We consider here 7 point defects in crystals that contain silicon, whose defect formation energy and gap between filled and empty levels were computed with PBE in Quantum ESPRESSO and are listed in the table that follows.

```
crystal	crystal structure	defect	defect formation energy (eV)	gap between filled and empty levels (eV)
Si3Ge7	R3m	Si vacancy (site 3 of 3), cell of 29 atoms	2.552	0.000
BaSi2	Pnma	Si interstitial, cell of 25 atoms	2.247	0.000
Al2SiO5	Pnnm	Al vacancy (6-fold site), cell of 31 atoms	11.845	0.000
Si3Ge3N8	Pm	N vacancy (site 6 of 8), cell of 27 atoms	2.903	0.000
Si4PbC5	R3m	Si vacancy (site 2 of 4), cell of 29 atoms	0.904	0.000
SiGe5N8	Pm	O interstitial, cell of 29 atoms	1.280	2.242
HfSi2SnO8	I-4m2	Sn-on-Si antisite (site 2 of 2), cell of 36 atoms	5.944	2.393
```

Within this table, the defect formation energy and the gap between filled and empty levels show no clear relation to one another. No crystal in the table exceeds the Al vacancy in Al2SiO5 in defect formation energy (11.845 eV), and none falls below the Si vacancy in Si4PbC5 (0.904 eV). The defects are neutral, and their energies refer to atoms exchanged with the pure elements.